# Calculated formation energy and density for crystals of four elements

Each of the 8 crystals of four elements in the table was calculated with PBE in CP2K 2026.2, and the columns give the formation energy and density that came out.

| crystal | formation energy (eV/atom) | density (g/cm³) |
|---|---|---|
| Pb4TeSeS2 (Cmmm) | −0.48 | 7.6 |
| NiPdSiGe (Pmc2_1) | −0.39 | 7.6 |
| Zr2HfNbO8 (P-4m2) | −3.16 | 7.1 |
| Al8Cu2PtIr (P422) | −0.42 | 6.5 |
| AlGaIn2N4 (P3m1) | −0.33 | 5.8 |
| SiGe2SnN4 (I-4) | 0.24 | 5.0 |
| AlGaInAs3 (Cc) | −0.37 | 4.7 |
| AlInSbP (P3m1) | −0.24 | 4.3 |

Sorted from the highest formation energy to the lowest formation energy, the list starts with SiGe2SnN4 at 0.24 eV/atom and ends with Zr2HfNbO8 at −3.16 eV/atom. The formation energy and the density broadly run against each other here. Where the formation energy is higher, the density is mostly lower. The tendency does not hold for NiPdSiGe and Zr2HfNbO8. The formation energy of NiPdSiGe is higher, −0.39 eV/atom compared with −3.16 eV/atom, but its density, 7.6 g/cm³, is higher than that of Zr2HfNbO8, 7.1 g/cm³.